Density, minimum direct gap, volume per atom and formation energy of crystals of space group R-3m

The table below lists density, minimum direct gap, volume per atom and formation energy for 11 crystals of space group R-3m. All values were calculated with PBEsol in VASP 6.6.1.

| crystal | density (g/cm³) | minimum direct gap (eV) | volume per atom (Å³) | formation energy (eV/atom) |
|---|---|---|---|---|
| KScS2 | 2.8 | 2.42 | 22.323 | -1.80 |
| SrAs2C | 3.1 | 0.63 | 33.092 | 0.27 |
| Cs4MgAs2Cl12 | 3.4 | 3.12 | 28.790 | -1.55 |
| BaCaF4 | 4.3 | 6.59 | 16.460 | -3.86 |
| InAgCl2 | 5.0 | 2.07 | 24.508 | -0.58 |
| CsYSe2 | 5.0 | 2.37 | 31.299 | -1.76 |
| CaSn4O8 | 5.0 | 1.11 | 16.301 | -1.74 |
| NaLuS2 | 5.1 | 3.07 | 21.160 | -1.85 |
| MgSnN2 | 6.3 | 2.11 | 11.216 | -0.44 |
| ScAlIn2N4 | 6.6 | 1.76 | 11.183 | -0.69 |
| MgPbN2 | 8.7 | 0.52 | 12.355 | 0.11 |

Minimum direct gap and formation energy mostly move in opposite directions. Where the minimum direct gap is larger, the formation energy is usually lower. Against this, MgSnN2 has a larger minimum direct gap than CaSn4O8 (2.11 eV against 1.11 eV). Its formation energy, -0.44 eV/atom, is higher than that of CaSn4O8, -1.74 eV/atom. BaCaF4 comes out with the largest minimum direct gap, 6.59 eV. At the other end is MgPbN2, with 0.52 eV.